### Table of minimum direct gaps for crystals of space group Pnma

I calculated minimum direct gaps for 6 crystals of space group Pnma with B1WC, using VASP. The results are collected in the table below. I took the crystal structures from a previous relaxation with r2SCAN. The mean atomic mass is not a result of the calculations. It follows directly from the formula.

```json
[
  {"crystal": "CsPbBr3", "minimum direct gap (eV)": 3.9, "mean atomic mass (u)": 116},
  {"crystal": "TlPbBr3", "minimum direct gap (eV)": 3.6, "mean atomic mass (u)": 130},
  {"crystal": "CsPbI3", "minimum direct gap (eV)": 3.3, "mean atomic mass (u)": 144},
  {"crystal": "SnS", "minimum direct gap (eV)": 1.8, "mean atomic mass (u)": 75},
  {"crystal": "TlAgTe", "minimum direct gap (eV)": 1.4, "mean atomic mass (u)": 147},
  {"crystal": "TlAgS", "minimum direct gap (eV)": 1.2, "mean atomic mass (u)": 115}
]
```

The largest value of minimum direct gap in this set, 3.9 eV, is that of CsPbBr3. The smallest, 1.2 eV, is that of TlAgS. I see no clear relation between the mean atomic mass and the minimum direct gap in this table. For the 3 crystals that contain lead, the minimum direct gap averages 3.6 eV. For all other crystals in the table it averages 1.5 eV.